The net spin moments per atom of 9 crystals that contain manganese were calculated with LDA+U. The program was VASP. The results are in the table. The crystal structures were relaxed beforehand with PBEsol. The mean atomic mass was worked out from the formula. It is not a result of the calculations.

| crystal | structure | mean atomic mass (u) | net moment per atom (μB) |
|---|---|---|---|
| Mn2O3 | R-3c | 32 | 1.600 |
| DyMn2Si2 | I4/mmm | 66 | 1.533 |
| MnCd2S3 | Imm2 | 63 | 0.833 |
| BaSrMn2O6 | Fm-3m | 43 | 0.627 |
| MnAs2O6 | P-31m | 33 | 0.556 |
| MnP2O6 | P-31m | 24 | 0.556 |
| MnAsPO6 | P312 | 29 | 0.556 |
| La2Mn2O7 | Fd-3m | 45 | 0.545 |
| BaY2MnO5 | Immm | 50 | 0.539 |

Mn2O3 has the largest net spin moment per atom in the table, 1.600 μB. The smallest net spin moment per atom belongs to BaY2MnO5, with 0.539 μB. Sort the crystals by net spin moment per atom. The mean atomic mass then rises and falls without a clear trend. These calculations do not show whether all of these crystals can be made. Some exist only on paper.